## Computed surface energy and mean nearest-neighbour distance for films with (010) faces

The table lists the surface energy and mean nearest-neighbour distance of 8 films with (010) faces, calculated with MACE-MPA-0 in MACE.

```
crystal         crystal structure    film  surface energy (J/m²)  mean nearest-neighbour distance (Å)
Sb4Te5Se(010)                  Cm   4.2 Å                  0.160                                 2.75
Ni3Te2(010)                P2_1/m   7.6 Å                  0.743                                 2.47
Na2MnCl4(010)                Pbam  18.1 Å                  0.237                                 2.60
CoWP(010)                    Pnma   5.6 Å                  2.331                                 2.29
SiGeO4(010)                P2_1/c   8.7 Å                  0.954                                 1.78
Ni2Pd4Si3(010)               Amm2  10.6 Å                  1.689                                 2.36
CuPtSn2(010)                 Pnnm  10.7 Å                  0.719                                 2.66
FeCoB2(010)                Pmc2_1  11.7 Å                  2.945                                 1.94
```

Crystals with a larger mean nearest-neighbour distance tend to have a lower surface energy. The trend does not hold for CoWP(010) relative to SiGeO4(010). The mean nearest-neighbour distance is larger for CoWP(010) (2.29 Å) than for SiGeO4(010) (1.78 Å), while the surface energy is higher for CoWP(010) (2.331 J/m²) than for SiGeO4(010) (0.954 J/m²).